### Computed surface energy and mean nearest-neighbour distance for a set of films with (110) faces that contain cobalt

The table lists the calculated surface energy and mean nearest-neighbour distance of 19 films with (110) faces that contain cobalt. All values were obtained with PET-OMat-S in UPET.

```
crystal           crystal structure    film  surface energy (J/m²)  mean nearest-neighbour distance (Å)
CoCuAs4(110)                    P-1   8.7 Å                   0.37                               2.3350
TaCoSb(110)            half-Heusler   8.4 Å                   0.93                               2.4929
AlCoCu(110)            half-Heusler   5.8 Å                   1.32                               2.3618
VCo2Sn(110)                 Heusler   6.3 Å                   1.50                               2.4943
HfCoSi(110)            half-Heusler   8.1 Å                   1.59                               2.3831
CoNiSi2(110)                 Pmc2_1  11.0 Å                   1.62                               2.2562
Co2CuPt(110)                   Pmmm   8.4 Å                   1.67                               2.4856
TiAlCo2(110)                 P4/mmm   8.3 Å                   1.88                               2.4510
NbAlCoRu(110)                  P4mm   8.7 Å                   1.94                               2.5342
AlCo(110)                 CsCl type  14.1 Å                   2.08                               2.4415
MnCo2Si(110)                Heusler   7.9 Å                   2.14                               2.3817
Al2CoRu(110)                 P4/mmm   4.1 Å                   2.15                               2.4656
Fe5Co4Ni(110)                P4/mmm   5.9 Å                   2.21                               2.4085
Ti3Co2NiSi3(110)               Amm2   5.2 Å                   2.44                               2.3294
MnFe2Co(110)                   P4mm   3.9 Å                   2.45                               2.4343
Co(110)                         fcc   8.7 Å                   2.50                               2.4002
Nb3Co2Mo(110)                  Fmm2   8.5 Å                   2.51                               2.5016
VCoSi(110)             half-Heusler   7.6 Å                   2.52                               2.2757
Fe4Co(110)                     I4/m   4.4 Å                   2.58                               2.4117
```

The mean nearest-neighbour distance and the surface energy appear unrelated in these data. Of all entries, NbAlCoRu(110) has the largest mean nearest-neighbour distance (2.5342 Å) and CoNiSi2(110) the smallest mean nearest-neighbour distance (2.2562 Å).